For a first look at crystals of the ReO3 type, the table shows the mean nearest-neighbour distance and density of 7 of them, as calculated with SevenNet-0 in SevenNet 0.13.0. You do not need a calculation for the mean atomic mass: it comes straight from the formula.

```
crystal  mean nearest-neighbour distance (Å)  density (g/cm³)  mean atomic mass (u)
AlF3                                  1.8171              2.9                  21.0
GaF3                                  1.9090              3.8                  31.7
FeCl3                                 2.3422              2.6                  40.5
Cu3N                                  1.9075              6.1                  51.2
WO3                                   1.9306              6.7                  58.0
ReO3                                  1.8964              7.1                  58.6
WS3                                   2.3302              4.6                  70.0
```

The highest density belongs to ReO3 (7.1 g/cm³), and the lowest to FeCl3 (2.6 g/cm³). As a general tendency, the mean atomic mass is higher where the density is higher.

The trend is not followed by WO3 and WS3. The density of WO3 is higher (6.7 g/cm³, against 4.6 g/cm³ for WS3), while the mean atomic mass of WO3, at 58.0 u, is lower than the 70.0 u of WS3. WS3 has the heavier atoms but also the larger volume per atom, 25.305 Å³ compared with 14.392 Å³ for WO3. The extra room explains why WS3 ends up the less dense of the two.